Band gap, mean nearest-neighbour distance and density in crystals of three elements from calculations

I calculated the band gap, mean nearest-neighbour distance and density of 8 crystals of three elements with PW91. The program used was GPAW 26.7.0. The results are collected in the table. The calculations did not produce the mean atomic mass. It was worked out from the formula.

```
crystal                band gap (eV)  mean nearest-neighbour distance (Å)  mean atomic mass (u)  density (g/cm³)
ZnBe4Pd (F-43m)                0.000                                 2.31                  34.6            5.807
TiVC2 (P4/mmm)                 0.000                                 2.12                  30.7            5.320
GaInN2 (P4/mmm)                0.000                                 2.25                  53.1            7.663
In3As2N (Imm2)                 0.000                                 2.36                  84.7            5.841
TiPtSi (half-Heusler)          0.875                                 2.56                  90.3            8.756
HfSiC2 (P3m1)                  0.898                                 1.99                  57.6            7.183
InAlN2 (P-4m2)                 1.061                                 1.99                  42.5            5.392
GaAlN2 (P3m1)                  2.642                                 1.93                  31.2            4.546
```

When the band gap is larger, the mean nearest-neighbour distance is usually smaller. The trend does not hold for TiPtSi and TiVC2. TiPtSi has a band gap of 0.875 eV, while TiVC2 has 0.000 eV. However, TiPtSi has a mean nearest-neighbour distance of 2.56 Å, which is larger than the 2.12 Å of TiVC2.